Single layers, ionisation energy, minimum direct gap and electron affinity

Here are 9 single layers. Their ionisation energy, minimum direct gap and electron affinity were calculated with HSE06 in VASP. The structures were relaxed with PBE beforehand.

```
crystal      ionisation energy (eV)  minimum direct gap (eV)  electron affinity (eV)
Zr3TiS8                         6.9                      1.5                    5.33
ZrHf3S8                         7.0                      2.1                    4.94
BiSb3Te4Se2                     5.4                      1.3                    4.37
GeBrN                           7.3                      2.6                    4.64
ZrSn3S8                         7.3                      2.1                    5.66
LiGaCl4                         8.8                      4.8                    4.05
PbI2                            7.1                      3.6                    3.79
Bi4Te3Se3                       6.1                      1.8                    4.73
La2Se2O                         5.2                      1.0                    4.23
```

The minimum direct gap ranges from 1.0 eV for La2Se2O to 4.8 eV for LiGaCl4. Crystals with a larger minimum direct gap mostly have a higher ionisation energy too. PbI2 and ZrSn3S8 go against this: PbI2 has the larger minimum direct gap (3.6 eV vs 2.1 eV), yet its ionisation energy is lower (7.1 eV vs 7.3 eV). Split the table: the 3 crystals that contain selenium average 1.4 eV in minimum direct gap, the others 2.8 eV.